**Table of transverse speed of sound and Young's modulus for crystals that contain hafnium**

Listed below are 16 crystals that contain hafnium with their transverse speed of sound and Young's modulus, all calculated in UPET with PET-OMat-S.

| crystal | transverse speed of sound (km/s) | Young's modulus (GPa) |
|---|---|---|
| HfCu (CsCl type) | 1.57 | 81.1 |
| HfNbVMoO8 (P2) | 2.73 | 116.1 |
| HfVGa4 (Pmmm) | 2.35 | 121.5 |
| ZrHfS (Imm2) | 2.62 | 148.9 |
| ZrHfV4H8 (I-4) | 2.99 | 163.7 |
| HfCo2Si (P4/mmm) | 2.51 | 175.5 |
| HfNi2 (cubic Laves) | 2.42 | 184.8 |
| ZrHfN2 (R3m) | 3.01 | 195.8 |
| HfFePdSi2 (I-4m2) | 2.92 | 201.1 |
| HfTiNb2Ge8 (C222) | 3.18 | 203.8 |
| HfMoSi (Ima2) | 2.85 | 213.4 |
| HfSi4C5 (R3m) | 4.28 | 243.8 |
| Zr2Hf2NbN5 (I4/mmm) | 3.55 | 323.1 |
| Zr2HfN3 (Cmmm) | 3.76 | 334.9 |
| ZrHf2Ti2N5 (Imm2) | 3.90 | 355.0 |
| Zr2Hf4C5N (Cm) | 4.01 | 413.3 |

The highest transverse speed of sound is found for HfSi4C5 and the lowest for HfCu, with 4.28 km/s and 1.57 km/s. The Young's modulus and the transverse speed of sound mostly rise together across the table. HfNi2 has a higher Young's modulus than HfNbVMoO8 (184.8 GPa against 116.1 GPa). Its transverse speed of sound, at 2.42 km/s, is nevertheless lower than the 2.73 km/s of HfNbVMoO8. HfMoSi and ZrHfN2 form a further exception: HfMoSi has the higher Young's modulus (213.4 GPa against 195.8 GPa), yet its transverse speed of sound is lower than that of ZrHfN2 (2.85 km/s against 3.01 km/s). A mean transverse speed of sound of 3.65 km/s holds for the 5 crystals that contain nitrogen, and one of 2.77 km/s for the others.